# Computed volume per atom and net spin moment per atom for a set of crystals that contain oxygen

What follows is a table of volume per atom and net spin moment per atom for 13 crystals that contain oxygen, computed with the unnamed code at the PBE level.

```
crystal           volume per atom (Å³)  net moment per atom (μB)
CeGd3O4 (Amm2)                    19.9                       3.0
MnZnO2 (P1)                       12.7                       0.0
MnZn5O6 (Cm)                      12.5                       0.4
HfTi2PbO6 (R32)                   12.1                       0.2
Cr2SO9 (Cmmm)                     11.9                       0.0
MoO2 (P4_2/mnm)                   11.6                       0.7
MoO2 (rutile)                     11.6                       0.7
RbYV2O6 (P4/mmm)                  11.4                       0.2
YCrO3 (Pnma)                      11.1                       0.6
NaVH3O (P-1)                      11.0                       0.2
Ti2TaVO8 (P1)                     11.0                       0.2
Mg2CoGeO4 (R3m)                   10.5                       0.4
VO2 (P2_1/c)                       9.3                       0.3
```

The volume per atom is largest for CeGd3O4, with 19.9 Å³, and smallest for VO2, with 9.3 Å³. In this table, the volume per atom and the net spin moment per atom show no clear relation to each other.